The net spin moment per atom and degree of spin polarisation near the Fermi level of crystals of space group I4/mmm as calculated

I used VASP with AM05 to calculate the net spin moment per atom and degree of spin polarisation near the Fermi level of 8 crystals of space group I4/mmm. The table collects the results. All calculations start from structures that I relaxed earlier with PBEsol. The column with the mean atomic mass is taken from the formula, not from the calculations.

```
crystal   net moment per atom (μB)  degree of spin polarisation (%)  mean atomic mass (u)
ZrGa2Fe2                       0.8                              3.4                    68
BaCo2As2                       0.0                              5.3                    81
BaMn2As2                       0.7                             18.0                    79
ZrFe2Sn2                       1.0                             50.6                    88
ZrFe2Ge2                       0.4                             51.9                    70
KFe2As2                        0.3                             65.0                    60
Co3Cu                          1.2                             76.1                    60
K2CoF4                         0.4                            100.0                    30
```

The degree of spin polarisation near the Fermi level of K2CoF4, 100.0 %, is the highest in the table, and that of ZrGa2Fe2, 3.4 %, is the lowest. The degree of spin polarisation near the Fermi level and the mean atomic mass tend to move in opposite directions, with some exceptions. One deviation concerns ZrFe2Sn2 and ZrGa2Fe2: with 50.6 % against 3.4 %, ZrFe2Sn2 has the higher degree of spin polarisation near the Fermi level, yet its mean atomic mass, 88 u, is higher than the 68 u of ZrGa2Fe2.